Crystals of space group P2_1/m: density of states near the Fermi level and formation energy

We compute the density of states near the Fermi level and formation energy of 13 crystals of space group P2_1/m with PBEsol, using GPAW, and collect the results in the table.

```
crystal   DOS within 0.2 eV of the Fermi level (states/eV per atom)  formation energy (eV/atom)
AgMo                                                           0.53                      0.3775
W3Mo                                                           0.49                     -0.0027
In2CuSn                                                        0.39                     -0.0051
CoPtB2                                                         0.51                     -0.1386
NiIrGe2                                                        0.27                     -0.3762
CuPd2Sn                                                        0.35                     -0.3974
TiPdSi2                                                        0.34                     -0.5508
NiPtSiGe                                                       0.32                     -0.5610
TiPtSi2                                                        0.32                     -0.6197
CdCuO2                                                         0.19                     -0.7416
HfPt2Si                                                        0.42                     -0.8408
ZrTiSi2                                                        0.30                     -0.9052
HfMoS3                                                         0.28                     -1.2474
```

Where the density of states near the Fermi level is higher, the formation energy is usually higher too. HfPt2Si and NiIrGe2 run against this tendency: HfPt2Si has the higher density of states near the Fermi level of the two (0.42 states/eV per atom against 0.27 states/eV per atom), yet its formation energy, -0.8408 eV/atom, is lower than that of NiIrGe2, -0.3762 eV/atom.